The table lists the elastic constant C44, longitudinal speed of sound and isotopically pure lattice thermal conductivity at 300 K of 9 crystals of space group I-4m2 that contain phosphorus, calculated with PET-OMAD-S in UPET.

| crystal | C44 (GPa) | longitudinal speed of sound (km/s) | lattice thermal conductivity at 300 K, single isotopes (W/(m K)) |
|---|---|---|---|
| AlIn2P3 | 44.3 | 5.319 | 29.29 |
| AlGa4P5 | 57.5 | 6.032 | 43.87 |
| Al2InSbP2 | 41.9 | 5.205 | 23.34 |
| AlGa2P3 | 57.1 | 6.245 | 43.89 |
| Al3As2P | 49.0 | 6.087 | 41.03 |
| AlIn2SbP2 | 23.1 | 4.395 | 10.26 |
| Al2InAsP2 | 44.9 | 5.624 | 23.54 |
| Al2GaAs2P | 50.0 | 5.635 | 26.50 |
| In2BP3 | 41.0 | 5.410 | 13.51 |

At 6.245 km/s, the longitudinal speed of sound of AlGa2P3 is the highest in the table. At 4.395 km/s, that of AlIn2SbP2 is the lowest. As a rule, where the elastic constant C44 is higher, the longitudinal speed of sound is higher too. Exceptions exist. For AlIn2P3, the elastic constant C44 is 44.3 GPa and the longitudinal speed of sound 5.319 km/s, for In2BP3 they are 41.0 GPa and 5.410 km/s, so the elastic constant C44 of AlIn2P3 is higher while its longitudinal speed of sound is lower. The mean longitudinal speed of sound is 5.191 km/s among the 5 crystals that contain indium and 6.000 km/s among the rest.